Computed shear modulus, Debye temperature and elastic constant C12 for a set of crystals of two elements

Listed below are 11 crystals of two elements together with their shear modulus, Debye temperature and elastic constant C12. Each value comes from a calculation with LDA in CP2K 2026.2.

```
crystal               shear modulus (GPa)  elastic Debye temperature (K)  C12 (GPa)
MgB2 (P6/mmm)                       125.5                           1058       54.9
FeCo (WC type)                      166.7                            640      209.0
Ge3C (P-4m2)                         80.0                            479       47.4
Ca2Si (antifluorite)                 26.3                            384       17.3
InN (wurtzite)                       56.4                            382      114.3
SiS2 (P3_221)                        19.3                            337       33.8
CaGe2 (R-3m)                         37.8                            336       36.1
InP (wurtzite)                       33.4                            298       51.8
GaSb (zinc blende)                   34.5                            268       39.3
La3Mg (Cu3Au type)                   19.4                            192       25.4
CaTl3 (Cu3Au type)                   16.2                            141       35.9
```

In most cases, a higher shear modulus goes together with a higher Debye temperature. Compare CaGe2 and Ca2Si: the shear modulus is higher for CaGe2 (37.8 GPa as opposed to 26.3 GPa), yet the Debye temperature of CaGe2 is lower, at 336 K against 384 K. Another exception is GaSb compared with SiS2. The shear modulus of GaSb is higher, at 34.5 GPa versus 19.3 GPa, but its Debye temperature (268 K) is lower than that of SiS2 (337 K). Of the crystals in the table, MgB2 has the highest Debye temperature, at 1058 K, and CaTl3 has the lowest, at 141 K.